We compute the density and mean nearest-neighbour distance of 7 crystals of space group Fm-3m that contain fluorine with PET-MAD-S 1.6, using UPET, and collect the results in the table below. We obtain the mean atomic mass from the chemical formula, not from the calculations.

```
crystal,mean atomic mass (u),density (g/cm³),mean nearest-neighbour distance (Å)
KNa2AlF6,22.60,2.51,2.10
K2NaAlF6,24.22,3.05,2.06
Na2ScCuF6,26.85,3.17,2.20
K2NiF6,27.88,3.18,2.02
CaZrF6,30.66,2.62,2.05
RbK2BiF6,48.66,3.56,2.51
Cs2InAgF6,60.25,5.37,2.35
```

The density and the mean atomic mass follow a common trend: where the density is higher, the mean atomic mass is usually higher too. Compared with CaZrF6, Na2ScCuF6 has a higher density (3.17 g/cm³ against 2.62 g/cm³), yet a lower mean atomic mass (26.85 u against 30.66 u), contrary to the trend.

The volume per atom of CaZrF6 is 19.4 Å³, compared with 14.1 Å³ for Na2ScCuF6. This larger volume outweighs the heavier atoms of CaZrF6 and makes it less dense than Na2ScCuF6, as density equals mean atomic mass over volume per atom. The table spans density values between 2.51 g/cm³, for KNa2AlF6, and 5.37 g/cm³, for Cs2InAgF6.